Calculated mean nearest-neighbour distance and work function of films that contain silver

The values in the table below are the mean nearest-neighbour distance and work function of 16 films that contain silver, calculated with PBEsol using VASP.

```
crystal           crystal structure                     film  mean nearest-neighbour distance (Å)  work function (eV)
Ag3NO2(101)                       –    8 Å, N at the surface                                2.040                5.51
CoAg(11-20)                 WC type                    5.3 Å                                2.401                4.39
AgS(010)                       C2/c                    4.2 Å                                2.461                5.40
CuAg(11-20)                    R-3m                    8.3 Å                                2.577                4.37
NiAg3(111)               Cu3Au type                    4.5 Å                                2.618                4.85
Li3Ag(0001)                P6_3/mmc                    4.6 Å                                2.629                3.41
CuAg2Sn(010)                 P2_1/m                    6.9 Å                                2.731                4.54
NaLaZn2Ag2(010)                  Cm                    4.7 Å                                2.749                3.50
TiAg(100)                    P4/nmm                   10.1 Å                                2.752                3.72
HfTiAg(100)                    I4mm                    6.1 Å                                2.779                3.71
MgAg(10-10)                    R-3m                    4.3 Å                                2.783                3.78
BaAgAs(11-20)              P6_3/mmc                    6.8 Å                                2.787                3.67
Ag3Au2Pd3(0001)                   –   9 Å, Pd at the surface                                2.789                5.31
Ag3Au(0001)                P6_3/mmc                    9.4 Å                                2.857                4.61
AgSbTe2(11-20)                 R-3m                    6.4 Å                                2.874                4.61
Li2Mg15Ag3(0001)                  –  12 Å, Li at the surface                                3.008                3.82
```

Li2Mg15Ag3(0001) comes out with the largest mean nearest-neighbour distance in the table (3.008 Å), and Ag3NO2(101) with the smallest mean nearest-neighbour distance (2.040 Å). Sorting the table by mean nearest-neighbour distance does not bring the work function into any recognisable order. With a mean nearest-neighbour distance of 2.618 Å, NiAg3(111) is almost level with Li3Ag(0001) at 2.629 Å, but the work function is 4.85 eV for NiAg3(111) and 3.41 eV for Li3Ag(0001).